A survey of crystals of space group P2/m: computed minimum optical phonon frequency and mean nearest-neighbour distance

Calculations with VASP 6.6.1 at the PBE+D3(BJ) level supply the minimum optical phonon frequency and mean nearest-neighbour distance of the 8 crystals of space group P2/m assembled in the table.

```
crystal     min. optical phonon at Γ (cm⁻¹)  mean nearest-neighbour distance (Å)
HfMoS4                                   94                                2.450
GeSnS4                                   83                                2.463
MgCdCl4                                  65                                2.537
Hf3PtS8                                  41                                2.485
ZrPtSn2Se8                              −91                                2.612
TaAlTe4                                  30                                2.761
ZrSnSe4                                  34                                2.698
CaCdCl4                                  53                                2.678
```

The data suggest that the minimum optical phonon frequency is generally lower in crystals whose mean nearest-neighbour distance is larger. One pair that goes against it is ZrSnSe4 and ZrPtSn2Se8. Although ZrSnSe4 has the larger mean nearest-neighbour distance, 2.698 Å compared with 2.612 Å, its minimum optical phonon frequency of 34 cm⁻¹ is higher than the −91 cm⁻¹ of ZrPtSn2Se8.

Those 3 crystals in the table that contain sulfur show a mean minimum optical phonon frequency of 73 cm⁻¹, the rest one of 18 cm⁻¹. ZrPtSn2Se8 has the lowest minimum optical phonon frequency in the table, −91 cm⁻¹, whereas that of HfMoS4, 94 cm⁻¹, is the highest.

Imaginary phonon frequencies appear in the table with a negative sign. Wherever they occur, the structure in its present form is not stable.